Table of maximum zone-centre phonon frequency without LO shift, bulk modulus and Young's modulus for crystals of space group Pc

This table covers 12 crystals of space group Pc. For each it gives maximum zone-centre phonon frequency without LO shift, bulk modulus and Young's modulus, as calculated with PET-MAD-S 1.6 using UPET 0.3.1.

| crystal | max. phonon at Γ, no LO shift (cm⁻¹) | bulk modulus (GPa) | Young's modulus (GPa) |
|---|---|---|---|
| ZrWTe4 | 217 | 71.59 | 57 |
| ZrWSe4 | 269 | 90.24 | 86 |
| TaNbAsP | 356 | 165.17 | 246 |
| HgPdP4 | 443 | 76.41 | 74 |
| HfWS4 | 443 | 112.71 | 115 |
| CdPdP4 | 456 | 76.09 | 83 |
| ZnPdP4 | 473 | 96.50 | 133 |
| HfWO4 | 688 | 226.03 | 240 |
| Ta2PN2Cl | 708 | 150.67 | 163 |
| Mg2GeSnN4 | 726 | 138.47 | 196 |
| ZrWN2O2 | 834 | 184.99 | 241 |
| Zn2SiGeN4 | 861 | 190.46 | 281 |

At 861 cm⁻¹, the maximum zone-centre phonon frequency without LO shift of Zn2SiGeN4 is the highest here. The maximum zone-centre phonon frequency without LO shift of ZrWTe4, 217 cm⁻¹, is the lowest. Where the bulk modulus is higher, the maximum zone-centre phonon frequency without LO shift is mostly higher as well.

One exception is TaNbAsP against ZnPdP4. TaNbAsP has the higher bulk modulus (165.17 GPa against 96.50 GPa), but its maximum zone-centre phonon frequency without LO shift is lower: 356 cm⁻¹ against 473 cm⁻¹. ZrWSe4 and CdPdP4 break the tendency too. ZrWSe4 has the higher bulk modulus, 90.24 GPa against 76.09 GPa. Yet its maximum zone-centre phonon frequency without LO shift is lower: 269 cm⁻¹ against 456 cm⁻¹. The maximum zone-centre phonon frequency without LO shift falls steadily in the series ZnPdP4 473 cm⁻¹, CdPdP4 456 cm⁻¹, HgPdP4 443 cm⁻¹, in which one element moves down its group.